### Data set: gap between filled and empty levels, distance to the site's neighbours and change in volume per atom of point defects in crystals that contain zirconium

The table below collects the gap between filled and empty levels, distance to the site's neighbours and change in volume per atom for 8 point defects in crystals that contain zirconium. Every value comes from an r2SCAN calculation carried out in the unnamed plane-wave code.

| crystal | crystal structure | defect | gap between filled and empty levels (eV) | mean distance to neighbours (Å) | change in volume (%) |
|---|---|---|---|---|---|
| ZrSiO4 | I4_1/a | S-doped, cell of 24 atoms | 3.3 | 2.1639 | 5.12 |
| BaZrO3 | cubic perovskite | P-doped, cell of 40 atoms | 0.6 | 2.4397 | 3.03 |
| SrZrTeO6 | P312 | Hf-doped, cell of 54 atoms | 3.4 | 2.0890 | -0.12 |
| LiZrAlPd | F-43m | Hf-doped, cell of 32 atoms | 0.9 | 2.7325 | -0.25 |
| Zr2HfTiO8 | I-42m | H-doped, cell of 24 atoms | 0.5 | 1.9005 | -0.32 |
| Zr2InPd2Sb | I-42d | Cu-doped, cell of 24 atoms | 0.0 | 2.7184 | -0.77 |
| ZrPdSn | half-Heusler | P-doped, cell of 24 atoms | 0.0 | 2.6512 | -1.76 |
| ZrSeF2 | P4/mmm | Ti-doped, cell of 32 atoms | 0.5 | 1.9911 | -2.11 |

The distance to the site's neighbours ranges from 1.9005 Å for H-doped Zr2HfTiO8 up to 2.7325 Å for Hf-doped LiZrAlPd. No clear trend connects the distance to the site's neighbours with the gap between filled and empty levels here.